## The longitudinal speed of sound, Poisson's ratio and elastic constant C12 of crystals of space group R-3m that contain silver from calculation

Using MACE 0.3.16 and MACE-MPA-0, we determined the longitudinal speed of sound, Poisson's ratio and elastic constant C12 of 7 crystals of space group R-3m that contain silver. The table summarizes these results.

| crystal | longitudinal speed of sound (km/s) | Poisson's ratio | C12 (GPa) |
|---|---|---|---|
| NiAg | 4.433 | 0.3256 | 98 |
| MgAg | 3.853 | 0.3274 | 39 |
| CuAg | 3.999 | 0.3489 | 81 |
| Ni3Ag2 | 4.553 | 0.3492 | 113 |
| Li4AlAgAu2 | 3.117 | 0.3641 | 39 |
| Nb2Co3Ag | 5.236 | 0.3649 | 182 |
| AgMo | 4.219 | 0.4203 | 176 |

Across the table, the elastic constant C12 and the longitudinal speed of sound mostly increased together. The tendency did not hold for AgMo compared with NiAg: with a higher elastic constant C12 (176 GPa against 98 GPa), AgMo had a lower longitudinal speed of sound, 4.219 km/s against 4.433 km/s.